Calculations with PBEsol in GPAW 26.7.0 gave the mean nearest-neighbour distance, formation energy and density of 15 crystals of space group F-43m, which are listed in the table.

```json
[
  {"crystal": "Li4FeF7", "mean nearest-neighbour distance (Å)": 1.866, "formation energy (eV/atom)": -2.6285, "density (g/cm³)": 2.43},
  {"crystal": "Li4NiF7", "mean nearest-neighbour distance (Å)": 1.843, "formation energy (eV/atom)": -2.4123, "density (g/cm³)": 2.56},
  {"crystal": "LiLu4AlS8", "mean nearest-neighbour distance (Å)": 2.429, "formation energy (eV/atom)": -1.7998, "density (g/cm³)": 5.33},
  {"crystal": "LiLu4InS8", "mean nearest-neighbour distance (Å)": 2.512, "formation energy (eV/atom)": -1.7388, "density (g/cm³)": 5.55},
  {"crystal": "LiLu4GaS8", "mean nearest-neighbour distance (Å)": 2.444, "formation energy (eV/atom)": -1.7295, "density (g/cm³)": 5.52},
  {"crystal": "LiLu4AlTe8", "mean nearest-neighbour distance (Å)": 2.740, "formation energy (eV/atom)": -1.0669, "density (g/cm³)": 6.62},
  {"crystal": "Li3TaTe2Se2", "mean nearest-neighbour distance (Å)": 2.543, "formation energy (eV/atom)": -0.7752, "density (g/cm³)": 3.93},
  {"crystal": "AlMo4Se8", "mean nearest-neighbour distance (Å)": 2.434, "formation energy (eV/atom)": -0.6624, "density (g/cm³)": 6.68},
  {"crystal": "Li2GaPt", "mean nearest-neighbour distance (Å)": 2.605, "formation energy (eV/atom)": -0.6267, "density (g/cm³)": 8.50},
  {"crystal": "Lu4CdPt", "mean nearest-neighbour distance (Å)": 2.904, "formation energy (eV/atom)": -0.5915, "density (g/cm³)": 11.72},
  {"crystal": "InMo4Se8", "mean nearest-neighbour distance (Å)": 2.489, "formation energy (eV/atom)": -0.5877, "density (g/cm³)": 6.97},
  {"crystal": "CdHgS2", "mean nearest-neighbour distance (Å)": 2.531, "formation energy (eV/atom)": -0.4299, "density (g/cm³)": 6.24},
  {"crystal": "TiTaAlMo", "mean nearest-neighbour distance (Å)": 2.750, "formation energy (eV/atom)": -0.2115, "density (g/cm³)": 9.12},
  {"crystal": "AlCu2Ag", "mean nearest-neighbour distance (Å)": 2.601, "formation energy (eV/atom)": -0.0868, "density (g/cm³)": 8.02},
  {"crystal": "Mn2CdCo", "mean nearest-neighbour distance (Å)": 2.595, "formation energy (eV/atom)": 0.4286, "density (g/cm³)": 8.68}
]
```

Crystals with a larger mean nearest-neighbour distance mostly had a higher density as well. Li3TaTe2Se2 and AlMo4Se8 went against this tendency. Li3TaTe2Se2 had the larger mean nearest-neighbour distance (2.543 Å against 2.434 Å), yet its density (3.93 g/cm³) was lower than that of AlMo4Se8 (6.68 g/cm³). Down one group of the periodic table, the mean nearest-neighbour distance rose steadily: LiLu4AlS8 2.429 Å, LiLu4GaS8 2.444 Å, LiLu4InS8 2.512 Å. Lu4CdPt had the largest mean nearest-neighbour distance, at 2.904 Å, and Li4NiF7 the smallest, at 1.843 Å.